Calculated band gap, density and maximum atomic spin moment for crystals of space group Cm that contain oxygen

The table below lists the band gap, density and maximum atomic spin moment of 7 crystals of space group Cm that contain oxygen, calculated with rev-vdW-DF2 in VASP 6.6.1.

| crystal | band gap (eV) | density (g/cm³) | max. spin moment of an atom (μB) |
|---|---|---|---|
| Mn3GeO4 | 0.00 | 5.4 | 4.153 |
| Ni3GeO4 | 0.00 | 6.6 | 1.420 |
| CdNiGe2O4 | 0.00 | 6.4 | 1.187 |
| MgCuO2 | 0.00 | 4.5 | 0.580 |
| CuSn7O8 | 0.00 | 5.9 | 0.342 |
| CuGeO2 | 0.00 | 6.0 | 0.274 |
| CuGeSn2O4 | 0.00 | 6.1 | 0.193 |

Ni3GeO4 came out with the highest density, 6.6 g/cm³, while MgCuO2 had the lowest density, 4.5 g/cm³. The density did not follow the band gap in any clear way here.